Below are the calculated effective hole mass, volume per atom and minimum direct gap of 6 crystals of space group P6_3/mmc. The calculations used vdW-DF-cx as implemented in SIESTA.

```json
[
  {"crystal": "ScAgO2", "hole mass (mₑ)": 1.675, "volume per atom (Å³)": 13.7, "minimum direct gap (eV)": 2.551},
  {"crystal": "NaNbSe2", "hole mass (mₑ)": 0.797, "volume per atom (Å³)": 20.5, "minimum direct gap (eV)": 1.257},
  {"crystal": "LiNbO2", "hole mass (mₑ)": 0.673, "volume per atom (Å³)": 9.6, "minimum direct gap (eV)": 1.654},
  {"crystal": "Li3P", "hole mass (mₑ)": 0.664, "volume per atom (Å³)": 15.2, "minimum direct gap (eV)": 2.104},
  {"crystal": "ScN", "hole mass (mₑ)": 0.333, "volume per atom (Å³)": 13.3, "minimum direct gap (eV)": 1.103},
  {"crystal": "Na3P", "hole mass (mₑ)": 0.254, "volume per atom (Å³)": 23.9, "minimum direct gap (eV)": 0.469}
]
```

There is a general tendency for a larger minimum direct gap to go with a larger effective hole mass. The tendency does not hold for Li3P and NaNbSe2. Although the minimum direct gap of Li3P is larger (2.104 eV compared with 1.257 eV), its effective hole mass of 0.664 mₑ is smaller than the 0.797 mₑ of NaNbSe2. Among these crystals, ScAgO2 has the largest minimum direct gap, 2.551 eV, and Na3P has the smallest, 0.469 eV.